The table lists the mean nearest-neighbour distance and surface energy of 14 films that contain tungsten, calculated with EAM in LAMMPS 22 Jul 2025.

```
crystal       crystal structure    film  mean nearest-neighbour distance (Å)  surface energy (J/m²)
Ta2W(010)                  Fmmm  11.5 Å                               2.7745                   2.16
Ta5W4Mo(110)             P4/mmm   9.1 Å                               2.7603                   2.20
Ta4WMo5(110)             P4/mmm   6.8 Å                               2.7357                   2.20
TaWMo2(010)                Cmm2   6.8 Å                               2.7313                   2.22
Ta2W2Mo(110)               I4mm   4.6 Å                               2.7200                   2.19
Pt3W(100)                I4/mmm   5.9 Å                               2.7193                   2.15
W3Mo2(010)                 Fmmm   9.0 Å                               2.7161                   2.40
W5Mo2(100)                 Fmmm   4.7 Å                               2.7152                   2.84
WMo(100)                   C2/m   8.9 Å                               2.7138                   2.37
W2Mo3(010)                 Fmmm   6.7 Å                               2.7134                   2.32
TiW4(100)                  C2/m  12.9 Å                               2.7133                   3.16
W2Mo(10-10)               P-3m1  11.5 Å                               2.6896                   2.99
W3Mo(0001)                 R-3m   5.5 Å                               2.6533                   3.17
WMo5(100)                  P2/m   5.4 Å                               2.6477                   2.82
```

At the ends of the range of the surface energy stand W3Mo(0001) (3.17 J/m²) and Pt3W(100) (2.15 J/m²). A larger mean nearest-neighbour distance mostly goes with a lower surface energy. The tendency does not hold for Ta5W4Mo(110) compared with Pt3W(100). With mean nearest-neighbour distance values of 2.7603 Å and 2.7193 Å, their surface energies are 2.20 J/m² and 2.15 J/m², so the surface energy of Ta5W4Mo(110) is higher. Averaged over the 5 crystals that contain tantalum, the surface energy is 2.19 J/m². For the remaining crystals the average is 2.69 J/m².